# Crystals with the rock-salt structure and their calculated longitudinal speed of sound and volume per atom

This table reports calculated longitudinal speed of sound and volume per atom for 7 crystals with the rock-salt structure. The calculations were made with SCAN in GPAW.

| crystal | longitudinal speed of sound (km/s) | volume per atom (Å³) |
|---|---|---|
| LiBr | 3.940 | 20.6 |
| LiCl | 5.790 | 16.7 |
| LiF | 7.706 | 8.1 |
| SnS | 4.504 | 24.4 |
| PbS | 3.687 | 26.4 |
| LiI | 3.190 | 27.3 |
| LiH | 10.740 | 8.1 |

The longitudinal speed of sound is highest for LiH and lowest for LiI, with values of 10.740 km/s and 3.190 km/s. Crystals with a higher longitudinal speed of sound mostly have a smaller volume per atom.

Compared with LiBr, SnS has a higher longitudinal speed of sound, 4.504 km/s against 3.940 km/s. Its volume per atom, however, is larger: 24.4 Å³ for SnS and 20.6 Å³ for LiBr. For LiF 7.706 km/s, LiCl 5.790 km/s, LiBr 3.940 km/s, LiI 3.190 km/s, which varies only one element down a group of the periodic table, the longitudinal speed of sound falls from each member to the next.